I ran PBEsol calculations in VASP for 12 point defects in crystals that contain aluminium, and the table gives the resulting maximum gap near the Fermi level and defect formation energy.

<table>
<tr><th>crystal</th><th>crystal structure</th><th>defect</th><th>max. gap near the Fermi level (eV)</th><th>defect formation energy (eV)</th></tr>
<tr><td>LiAlO2</td><td>P4_12_12</td><td>O vacancy, cell of 31 atoms</td><td>3.50</td><td>6.3</td></tr>
<tr><td>Mg2AlInP2O10</td><td>P2_1</td><td>O vacancy (site 5 of 10), cell of 31 atoms</td><td>3.46</td><td>5.0</td></tr>
<tr><td>Al2CuAgSe4</td><td>I-4</td><td>Al vacancy (site 1 of 2), cell of 31 atoms</td><td>1.04</td><td>3.5</td></tr>
<tr><td>Al3GaP4</td><td>P-43m</td><td>P vacancy, cell of 31 atoms</td><td>1.01</td><td>4.0</td></tr>
<tr><td>GaAlP2</td><td>Cm</td><td>P vacancy (site 2 of 6), cell of 35 atoms</td><td>0.84</td><td>3.5</td></tr>
<tr><td>Al4As3P</td><td>Pmm2</td><td>Al vacancy (next to 4 As), −2.4% biaxial strain in the (001) plane, cell of 31 atoms</td><td>0.61</td><td>3.7</td></tr>
<tr><td>AlInAs2</td><td>P-4m2</td><td>In-on-Al antisite, cell of 32 atoms</td><td>0.60</td><td>0.5</td></tr>
<tr><td>Al5Ga2As7</td><td>C2</td><td>As vacancy (site 2 of 4), cell of 27 atoms</td><td>0.53</td><td>3.7</td></tr>
<tr><td>Al3GaBiSb3</td><td>Pmm2</td><td>Sb-on-Bi antisite, cell of 32 atoms</td><td>0.47</td><td>-0.5</td></tr>
<tr><td>ScAlN2</td><td>P4/mmm</td><td>N vacancy (next to 4 Al and 2 Sc), cell of 63 atoms</td><td>0.32</td><td>3.5</td></tr>
<tr><td>AlGa3Sb4</td><td>Cm</td><td>Al-on-Ga antisite (site 4 of 4), cell of 32 atoms</td><td>0.25</td><td>0.0</td></tr>
<tr><td>Al4Ga2As5P</td><td>Cm</td><td>As-on-Al antisite (site 4 of 4), cell of 36 atoms</td><td>0.22</td><td>2.2</td></tr>
</table>

On the whole, the maximum gap near the Fermi level follows the defect formation energy: where the defect formation energy is higher, the maximum gap near the Fermi level is usually larger too. An exception is the N vacancy in ScAlN2: its defect formation energy (3.5 eV) is higher than that of the In-on-Al antisite in AlInAs2 (0.5 eV), yet its maximum gap near the Fermi level (0.32 eV) is smaller than that of the In-on-Al antisite in AlInAs2 (0.60 eV).

A comparison of the As-on-Al antisite in Al4Ga2As5P with the Sb-on-Bi antisite in Al3GaBiSb3 also runs against the trend. With 2.2 eV against -0.5 eV, the As-on-Al antisite in Al4Ga2As5P has the higher defect formation energy, but its maximum gap near the Fermi level of 0.22 eV is smaller than that of the Sb-on-Bi antisite in Al3GaBiSb3, which is 0.47 eV. The largest maximum gap near the Fermi level in the table belongs to the O vacancy in LiAlO2 (3.50 eV), and the smallest to the As-on-Al antisite in Al4Ga2As5P (0.22 eV).